Crystals of two elements compared by density of states near the Fermi level and Fermi velocity

What follows is a table of 13 crystals of two elements. For each, the density of states near the Fermi level and Fermi velocity come from calculations with LDA, carried out in GPAW 26.7.0. Before these calculations, each structure was relaxed with another method, PBE+D3(BJ).

| crystal | structure | DOS within 0.2 eV of the Fermi level (states/eV per atom) | mean Fermi velocity (×10⁵ m/s) |
|---|---|---|---|
| CuCl2 | fluorite | 1.48 | 1.865 |
| CuCl2 | CdI2 type | 1.28 | 1.353 |
| NbO2 | CdI2 type | 0.93 | 2.384 |
| VTe2 | CdI2 type | 0.88 | 2.813 |
| VSe2 | CdI2 type | 0.79 | 3.096 |
| VS2 | CdI2 type | 0.69 | 3.383 |
| NbTe2 | CdI2 type | 0.67 | 4.484 |
| NbSe2 | CdI2 type | 0.55 | 5.091 |
| CuBi2 | I4/mmm | 0.54 | 8.639 |
| NbS2 | CdI2 type | 0.54 | 4.885 |
| TaSe2 | CdI2 type | 0.50 | 5.613 |
| Al2Cu | I4/mmm | 0.34 | 11.497 |
| GaSe | NiAs type | 0.28 | 8.856 |

Of all the crystals in the table, CuCl2 (fluorite) has the highest density of states near the Fermi level, at 1.48 states/eV per atom, and GaSe has the lowest, at 0.28 states/eV per atom. On the whole, the Fermi velocity and the density of states near the Fermi level move in opposite directions: where the Fermi velocity is higher, the density of states near the Fermi level is usually lower.

The tendency does not hold everywhere. Compared with CuCl2 (CdI2 type), CuCl2 (fluorite) has a higher Fermi velocity (1.865 ×10⁵ m/s against 1.353 ×10⁵ m/s) but a higher density of states near the Fermi level (1.48 states/eV per atom against 1.28 states/eV per atom). In the series VSe2 0.79 states/eV per atom, NbSe2 0.55 states/eV per atom, TaSe2 0.50 states/eV per atom, only one element changes, moving down a group of the periodic table, and the density of states near the Fermi level falls at every step.